### Crystals of space group Cm and their minimum direct gaps

Table entries give the minimum direct gaps for 11 crystals of space group Cm. These values come from PBE0@PBE calculations carried out in GPAW. The crystal structures had been relaxed with PBEsol before these calculations. The mean atomic mass is determined by the formula and does not depend on the calculations.

| crystal | mean atomic mass (u) | minimum direct gap (eV) |
|---|---|---|
| Cd5HgTe5S | 119.39 | 1.750 |
| GaInAsP | 72.61 | 1.781 |
| Si5Ge3 | 44.79 | 2.027 |
| AlGa3In2P6 | 54.30 | 2.695 |
| Mg5HgTe5S | 82.68 | 2.965 |
| AlGaInP3 | 50.74 | 3.067 |
| Zn2SeS | 60.45 | 3.540 |
| MgZn2O3 | 33.84 | 3.926 |
| KNO2 | 21.28 | 5.394 |
| TaAl2SbO8 | 40.39 | 5.682 |
| KPH2SO3 | 19.02 | 6.833 |

The table shows a tendency for the minimum direct gap to decrease as the mean atomic mass increases. The tendency does not hold for Zn2SeS and Si5Ge3. Of the two, Zn2SeS has the higher mean atomic mass, at 60.45 u compared with 44.79 u. Its minimum direct gap, however, is larger: 3.540 eV compared with 2.027 eV. The minimum direct gap ranges from 1.750 eV for Cd5HgTe5S to 6.833 eV for KPH2SO3.